## Volume per atom, density and maximum zone-centre phonon frequency without LO shift for crystals that contain selenium

The table below lists the volume per atom, density and maximum zone-centre phonon frequency without LO shift of 20 crystals that contain selenium, calculated at the CHGNet 0.3.0 level with the chgnet package. Mean atomic masses are taken from the formulae rather than from the calculations.

\begin{tabular}{lrrrrr}
\hline
crystal & structure & volume per atom (Å³) & mean atomic mass (u) & density (g/cm³) & max. phonon at Γ, no LO shift (cm⁻¹) \\
\hline
Hg2TeSe & R3m & 33.707 & 151.94 & 7.49 & 101.67 \\
CdHgTeSe & R3m & 33.218 & 129.89 & 6.49 & 129.93 \\
Pb4Se3S & Pm-3m & 29.314 & 137.22 & 7.77 & 55.82 \\
Pb3Se2S & P-3m1 & 29.089 & 135.27 & 7.72 & 132.51 \\
Pb2SeS & R-3m & 28.632 & 131.36 & 7.62 & 130.21 \\
ZnCd3Se4 & Pm & 28.208 & 89.81 & 5.29 & 164.52 \\
ZnCdSe2 & P-4m2 & 26.578 & 83.93 & 5.24 & 157.79 \\
ZnHgSeS & R3m & 25.348 & 94.25 & 6.17 & 226.41 \\
Cd3Se2S & P-3m1 & 23.083 & 87.87 & 6.32 & 122.46 \\
Ba2Fe2Se2Cl2O & I4/mmm & 22.943 & 70.13 & 5.08 & 252.04 \\
LiGaSeS & I2\_12\_12\_1 & 22.323 & 46.92 & 3.49 & 285.10 \\
Ba2Fe2H2Se2O & I4/mmm & 19.371 & 62.48 & 5.36 & 747.66 \\
Zn4Se3S & Pm-3m & 18.511 & 66.31 & 5.95 & 119.58 \\
NbGaSe2O2 & Cmmm & 16.913 & 58.76 & 5.77 & 496.57 \\
CaVSeO2 & Amm2 & 16.379 & 40.40 & 4.10 & 491.73 \\
CdSeO4 & Cmcm & 15.163 & 42.56 & 4.66 & 794.42 \\
MgSeO4 & Cmcm & 12.748 & 27.88 & 3.63 & 838.88 \\
Mg2CrSeO8 & Amm2 & 12.665 & 25.63 & 3.36 & 848.43 \\
CuSeO4 & Cmcm & 12.549 & 34.42 & 4.55 & 695.56 \\
Mn3SeO6 & R-3 & 11.818 & 33.98 & 4.77 & 557.75 \\
\hline
\end{tabular}

Crystals whose maximum zone-centre phonon frequency without LO shift is higher mostly show a lower mean atomic mass. This does not hold for every pair. ZnHgSeS has the higher maximum zone-centre phonon frequency without LO shift (226.41 cm⁻¹ against 119.58 cm⁻¹ for Zn4Se3S), yet its mean atomic mass is higher: 94.25 u against 66.31 u. Another departure from the trend is seen with Ba2Fe2H2Se2O and CaVSeO2. The maximum zone-centre phonon frequency without LO shift of Ba2Fe2H2Se2O is higher than that of CaVSeO2 (747.66 cm⁻¹ against 491.73 cm⁻¹), but the mean atomic mass of Ba2Fe2H2Se2O is higher, at 62.48 u compared with 40.40 u. Splitting the table, the 9 crystals that contain oxygen give a mean maximum zone-centre phonon frequency without LO shift of 635.89 cm⁻¹ and the others 147.82 cm⁻¹. At the top of the range for maximum zone-centre phonon frequency without LO shift is Mg2CrSeO8, with 848.43 cm⁻¹. At the bottom is Pb4Se3S, with 55.82 cm⁻¹.